### Point defects in crystals that contain arsenic, distance to the site's neighbours and substitution energy

For 10 point defects in crystals that contain arsenic I ran MACE-MPA-0 calculations in MACE to get the distance to the site's neighbours and substitution energy. The values are in the table.

```
crystal,crystal structure,defect,mean distance to neighbours (Å),substitution energy (eV)
BAs,–,"Ge-doped, sheet, cell of 32 atoms",1.9991,0.84
B6As,R-3m,"Te-doped, cell of 28 atoms",2.1372,1.42
CrNiAs,P-62m,"P-doped, cell of 27 atoms",2.3608,-0.86
Ga2InAsP2,Imm2,"Si-doped, cell of 30 atoms",2.4741,1.02
Ga2In4As5P,P3m1,"Si-doped, cell of 36 atoms",2.5611,1.19
Al3As2P,Imm2,"Cd-doped, cell of 30 atoms",2.6274,1.24
AlIn2As3,I-4m2,"Se-doped, cell of 30 atoms",2.6865,-0.18
Al2AsP,P3m1,"Te-doped, cell of 36 atoms",2.6906,0.15
CdSnAs2,I-42d,"In-doped, cell of 32 atoms",2.6927,-0.25
KNaMg2As2,Pmm2,"Si-doped, −1.5% biaxial strain in the (100) plane, cell of 24 atoms",2.6961,1.94
```

I checked whether the distance to the site's neighbours tracks the substitution energy, and in this set it does not in any clear way. I get the smallest distance to the site's neighbours for Ge-doped BAs (1.9991 Å) and the largest distance to the site's neighbours for Si-doped KNaMg2As2 (2.6961 Å). Averaged over the 3 crystals that contain aluminium, the distance to the site's neighbours is 2.6682 Å. For the rest it is 2.4173 Å.